We calculate the mean nearest-neighbour distance and density of states near the Fermi level of 16 crystals of space group F-43m. We use r2SCAN and run the calculations in GPAW. The table below shows the results. The mean atomic mass is not a calculated result. It follows from the formula alone.

| crystal | mean nearest-neighbour distance (Å) | DOS within 0.2 eV of the Fermi level (states/eV per atom) | mean atomic mass (u) |
|---|---|---|---|
| KCaNbWO6 | 2.13 | 0.2 | 45 |
| KNbCdWO6 | 2.12 | 0.3 | 52 |
| NaNbSnBiO6 | 2.18 | 0.2 | 54 |
| Li2InRh | 2.72 | 0.3 | 58 |
| Li2PdSb | 2.75 | 0.3 | 61 |
| TiCo4Mo | 2.46 | 1.7 | 63 |
| Mg2InPd | 2.87 | 0.2 | 67 |
| Ni2CuSn | 2.57 | 0.5 | 75 |
| Li2AgBi | 2.94 | 0.0 | 83 |
| InCu2Ag | 2.72 | 0.3 | 87 |
| LiScAuSn | 2.89 | 0.5 | 92 |
| LiInAuSn | 2.98 | 0.4 | 109 |
| LaYMgOs | 3.14 | 0.7 | 111 |
| Cu2AuSb | 2.79 | 0.4 | 111 |
| ZrCuHg2 | 2.90 | 0.4 | 139 |
| LiAu5 | 2.89 | 0.2 | 165 |

Crystals with a higher mean atomic mass mostly have a larger mean nearest-neighbour distance as well. An exception is Cu2AuSb against Li2AgBi: Cu2AuSb has the higher mean atomic mass of the two (111 u against 83 u), yet its mean nearest-neighbour distance of 2.79 Å is smaller than that of Li2AgBi (2.94 Å). The mean nearest-neighbour distance of LaYMgOs is 3.14 Å. This is the largest value here. The smallest value belongs to KNbCdWO6, at 2.12 Å.